Point defects in crystals that contain cobalt: density of states near the Fermi level and maximum atomic spin moment

Calculated with WC in FLEUR, the density of states near the Fermi level and maximum atomic spin moment of 8 point defects in crystals that contain cobalt are collected in the table below. The crystal structures had been relaxed with PBEsol before these calculations.

```
crystal   crystal structure                      defect  DOS within 0.4 eV of the Fermi level (states/eV per atom)  max. spin moment of an atom (μB)
MnCo4Ni3              P-4m2                      25% Fe                                                      1.236                               2.7
Co                      fcc  Ni-doped, cell of 27 atoms                                                      1.133                               1.7
CoPt                   R-3m                    12.5% Zn                                                      1.114                               1.9
CoSi              CsCl type                    12.5% In                                                      0.768                               0.0
Al2CoCu3               R-3m                    16.7% Pt                                                      0.732                               0.6
CoCu3                  Cmcm                    16.7% Au                                                      0.725                               1.6
Co3RuSi4                 R3                      25% Al                                                      0.631                               0.4
MnAlCo2             Heusler                      25% Ni                                                      0.503                               2.8
```

The largest maximum atomic spin moment in the table belongs to MnAlCo2 with 25% Ni (2.8 μB), the smallest to CoSi with 12.5% In (0.0 μB). Across the table, knowing the maximum atomic spin moment of a crystal says little about its density of states near the Fermi level.